## Computed band gap and effective electron mass in crystals that contain boron

For 14 crystals that contain boron I calculated the band gap and effective electron mass with PBE, using CP2K, and the following table sets out the results. The geometries used here come from an earlier relaxation with PBEsol, which is a different method. I have included the mean atomic mass, but it was not calculated in the same sense as the other columns. It comes from the formula alone.

| crystal | band gap (eV) | mean atomic mass (u) | electron mass (mₑ) |
|---|---|---|---|
| GaBPN (P3m1) | 0.5 | 31 | 0.24 |
| AlB5As2P4 (Cm) | 0.8 | 30 | 0.31 |
| AlIn2B3N6 (Cm) | 1.2 | 31 | 0.32 |
| Al4InBN6 (Cm) | 2.5 | 26 | 0.34 |
| Sc6Al3Ga2BN12 (P31m) | 2.3 | 28 | 0.34 |
| AlGa2BN4 (Pm) | 2.6 | 29 | 0.35 |
| Sc2InB2N5 (R-3m) | 0.5 | 30 | 0.36 |
| B6PN5 (R3) | 3.7 | 14 | 0.41 |
| RbBF4 (Cmcm) | 7.6 | 29 | 0.63 |
| AgBF4 (Cmcm) | 3.2 | 32 | 0.63 |
| AlGaB2O6 (R32) | 4.6 | 21 | 0.71 |
| AlGaB2N4 (P3m1) | 3.0 | 22 | 0.73 |
| AlBO3 (R-3c) | 5.9 | 17 | 0.93 |
| ScGaB2N4 (P-42m) | 2.3 | 24 | 1.11 |

If I compare two crystals from the table, the one with the larger band gap more often than not has the larger effective electron mass. Not every pair fits. For B6PN5 and ScGaB2N4 the band gap is 3.7 eV and 2.3 eV, the effective electron mass 0.41 mₑ and 1.11 mₑ, so B6PN5 has the smaller effective electron mass in spite of its larger band gap. Of the crystals in the table, 9 contain nitrogen. Their mean band gap is 2.1 eV, against 4.4 eV for the remaining ones.